A table of formation energy and volume per atom for crystals of space group Amm2

Using VASP with PBEsol, I calculated the formation energy and volume per atom of 10 crystals of space group Amm2, and these are the values. Unlike the other columns, the mean atomic mass follows directly from the formula.

| crystal | formation energy (eV/atom) | volume per atom (Å³) | mean atomic mass (u) |
|---|---|---|---|
| Al2GaInSb4 | -0.090 | 30.4 | 90.7 |
| KScHf2Se6 | -1.164 | 27.7 | 91.5 |
| ScBSb2 | 0.098 | 20.6 | 74.8 |
| La2Ga4NiPd | -0.711 | 19.9 | 90.2 |
| Zr2HfTi3Al2Ni | -0.276 | 17.7 | 68.6 |
| ScBAs2 | -0.222 | 17.3 | 51.4 |
| ScBP2 | -0.437 | 15.5 | 29.4 |
| BaZr2PbO6 | -2.984 | 14.6 | 62.3 |
| ScTiBi2O6 | -2.250 | 13.4 | 60.7 |
| Zr3HfCN3 | -1.752 | 11.9 | 63.3 |

As a tendency, I see a larger volume per atom in the crystals whose formation energy is higher. ScBAs2 and KScHf2Se6 go against this. ScBAs2 has the higher formation energy of the two (-0.222 eV/atom against -1.164 eV/atom), but its volume per atom of 17.3 Å³ is smaller than the 27.7 Å³ of KScHf2Se6. The formation energy ranges from -2.984 eV/atom for BaZr2PbO6 to 0.098 eV/atom for ScBSb2. The mean formation energy is -0.187 eV/atom for the 3 crystals that contain boron and -1.318 eV/atom for the remaining ones. I see a steady rise in the formation energy along ScBP2 -0.437 eV/atom, ScBAs2 -0.222 eV/atom, ScBSb2 0.098 eV/atom, a series in which one element moves down its group.